## Surface energy, work function and density of states near the Fermi level of films with (001) faces

Below, the table shows the surface energy, work function and density of states near the Fermi level of 14 films with (001) faces, as we calculate them with PBE in PySCF.

| crystal | crystal structure | film | surface energy (J/m²) | work function (eV) | DOS within 0.2 eV of the Fermi level (states/eV per atom) |
|---|---|---|---|---|---|
| InTe(001) | rock salt | 9.4 Å | 0.2 | 4.6 | 0.4 |
| Te(001) | Pm-3m | 6.4 Å | 0.2 | 3.6 | 0.8 |
| In(001) | I4/mmm | 6.9 Å | 0.4 | 4.0 | 0.6 |
| AlAs(001) | rock salt | 8.0 Å | 0.5 | 5.0 | 0.6 |
| AgAs2(001) | Pnnm | 11.3 Å | 0.6 | 4.2 | 0.3 |
| Ag(001) | fcc | 10.4 Å | 0.8 | 4.3 | 0.3 |
| WGe2(001) | I4/mmm | 4.1 Å | 1.4 | 4.4 | 1.2 |
| VO2(001) | rutile | 4.3 Å | 1.4 | 5.0 | 0.3 |
| Pd(001) | fcc | 5.9 Å | 1.6 | 4.9 | 2.4 |
| HfN(001) | rock salt | 9.1 Å | 1.7 | 2.1 | 0.4 |
| MoSi2(001) | I4/mmm | 11.8 Å | 2.3 | 4.6 | 0.3 |
| Ta(001) | bcc | 10.0 Å | 2.5 | 3.8 | 0.9 |
| IrW(001) | Pmma | 9.7 Å | 2.6 | 5.2 | 0.8 |
| W(001) | bcc | 20.7 Å | 4.1 | 4.0 | 0.7 |

Taking the 3 crystals that contain tungsten as one group, we obtain a mean surface energy of 2.7 J/m². The other crystals give 1.1 J/m². Sorting the crystals by density of states near the Fermi level does not bring the surface energy into any clear order.